Calculations with MACE-MPA-0, run in MACE, provide the elastic constant C13 and formation energy of the 16 crystals that contain selenium listed below.

```
crystal              C13 (GPa)  formation energy (eV/atom)
Na2CdSe2O6 (R-3m)         10.8                      -1.331
Sn4Se3S5 (R3m)            14.8                      -0.377
Pb4Te2SeS (P4/mmm)        15.0                      -0.440
CaCu2PbSe4 (P4/mmm)       16.3                      -0.560
Mg6Te5Se (P3m1)           26.1                      -0.950
Mg5Te4Se (R3m)            26.3                      -0.960
Mg3Te2Se (P3m1)           26.9                      -1.001
Zn4TeSe2S (P3m1)          31.2                      -0.652
Cd4HgSe2S3 (R3m)          31.6                      -0.542
CdSnSeS (P4/mmm)          32.1                      -0.423
Zn4HgSeS4 (R3m)           37.3                      -0.637
MgSnPbSe3 (P3m1)          39.5                      -0.712
Sc2AlInSe6 (R3)           42.5                      -1.116
BeCdSeS (P3m1)            45.2                      -0.582
Zn2SeO (P3m1)             47.2                      -0.950
ZnNiSe2 (R-3m)            64.7                      -0.251
```

The values of the elastic constant C13 and the formation energy vary independently of each other in this table, as far as can be seen. Those 4 crystals in the table that contain zinc average 45.1 GPa in elastic constant C13, while the others average 27.3 GPa. Calculations of this kind do not show whether all of these crystals can be made, and some of them exist only on paper.